Maximum instantaneous d-shell moment, Sommerfeld coefficient and quasiparticle mass enhancement of elemental crystals

We calculated the maximum instantaneous d-shell moment, Sommerfeld coefficient and quasiparticle mass enhancement of 11 elemental crystals with PBEsol+DMFT, using w2dynamics 1.1.5 on the bands of Quantum ESPRESSO 7.5, and collected the results in the table below. The geometries used here had been relaxed with r2SCAN first. DMFT describes the paramagnet at 600 K.

| crystal | structure | max. instantaneous moment of a d shell (μB) | Sommerfeld coefficient γ (mJ/(K²·mol of atoms)) | mass enhancement |
|---|---|---|---|---|
| Mo | bcc | 1.750 | 1.5 | 1.103 |
| Ru | hcp | 1.585 | 2.2 | 1.186 |
| Nb | Fd-3m | 1.770 | 2.4 | 1.108 |
| Ti | hcp | 1.679 | 2.7 | 1.216 |
| Ti | Ibam | 1.684 | 3.4 | 1.207 |
| Pd | bcc | 0.728 | 3.6 | 1.219 |
| Nb | hcp | 1.750 | 3.8 | 1.128 |
| Nb | bcc | 1.745 | 3.9 | 1.118 |
| Rh | P6_3/mmc | 1.329 | 3.9 | 1.233 |
| V | bcc | 1.932 | 5.6 | 1.359 |
| Pd | R-3m | 0.735 | 8.1 | 1.303 |

Of all entries, V has the largest quasiparticle mass enhancement (1.359) and Mo the smallest quasiparticle mass enhancement (1.103). Crystals with a larger quasiparticle mass enhancement tend to have a larger Sommerfeld coefficient as well. Compare Ti (hcp) and Nb (bcc). The quasiparticle mass enhancement is 1.216 for Ti (hcp) and 1.118 for Nb (bcc), so Ti (hcp) has the larger quasiparticle mass enhancement. Still, its Sommerfeld coefficient of 2.7 mJ/(K²·mol of atoms) is smaller than the 3.9 mJ/(K²·mol of atoms) of Nb (bcc).